The maximum atomic spin moment and change in volume per atom shown below were computed for 11 point defects in crystals that contain fluorine using PBEsol in the unnamed plane-wave code.

```
crystal,crystal structure,defect,max. spin moment of an atom (μB),change in volume (%)
CrF2,P2_1/c,"4.17% O, −1.2% biaxial strain in the (100) plane",3.028,-3.04
MgCrF6,R-3,"Fe-doped, cell of 32 atoms",3.461,-0.59
CaF2,fluorite,"Ru-doped, cell of 24 atoms",3.207,-0.23
LiAuF6,R-3,"Cd-doped, cell of 32 atoms",0.391,0.21
Li4Co3OF8,Cm,"Fe-doped, cell of 48 atoms",3.474,0.35
Cs2LiGaH4F2,C2/m,"Ti-doped, cell of 40 atoms",0.547,2.59
MnNiF6,R-3,"Sn-doped, cell of 32 atoms",2.597,3.17
BaSrIClF2,Pm,25% Te,0.520,3.22
LiF,rock salt,"Zn-doped, cell of 54 atoms",0.216,4.00
KSrCO3F,P-6m2,"P-doped, cell of 42 atoms",0.170,4.25
PaNa3F8,I4/mmm,"Sr-doped, cell of 24 atoms",0.419,4.85
```

The maximum atomic spin moment ranges from 0.170 μB for P-doped KSrCO3F to 3.474 μB for Fe-doped Li4Co3OF8. On the whole, the change in volume per atom is smaller where the maximum atomic spin moment is larger, although the trend is not strict. Not every pair follows this pattern. Although Fe-doped Li4Co3OF8 has a larger maximum atomic spin moment than CrF2 with 4.17% O, 3.474 μB versus 3.028 μB, its change in volume per atom of 0.35 % is larger than that of CrF2 with 4.17% O, which is -3.04 %.